# Crystals that contain phosphorus: formation energy and maximum zone-centre phonon frequency without LO shift

PBE calculations in GPAW give the formation energy and maximum zone-centre phonon frequency without LO shift of the 8 crystals that contain phosphorus listed here.

```
crystal    structure  formation energy (eV/atom)  max. phonon at Γ, no LO shift (cm⁻¹)
AlInAsP          R3m                       −0.36                                   365
Al2PN         Pmc2_1                       −0.80                                   653
PtP2            C2/c                       −0.59                                   471
In4SbAs2P         Pm                       −0.20                                   284
AlIn4P5          I-4                       −0.33                                   396
K2PbPCl         Cmmm                       −0.66                                   307
InTlP2           R3m                       −0.04                                   299
Sr2P2CCl2       C2/m                       −1.20                                  1293
```

The highest maximum zone-centre phonon frequency without LO shift in the table belongs to Sr2P2CCl2, 1293 cm⁻¹, the lowest to In4SbAs2P, 284 cm⁻¹. Maximum zone-centre phonon frequency without LO shift and formation energy tend to move in opposite directions, a higher maximum zone-centre phonon frequency without LO shift mostly paired with a lower formation energy. Against this tendency, AlIn4P5 has a higher maximum zone-centre phonon frequency without LO shift than K2PbPCl (396 cm⁻¹ against 307 cm⁻¹) and yet a higher formation energy (−0.33 eV/atom against −0.66 eV/atom).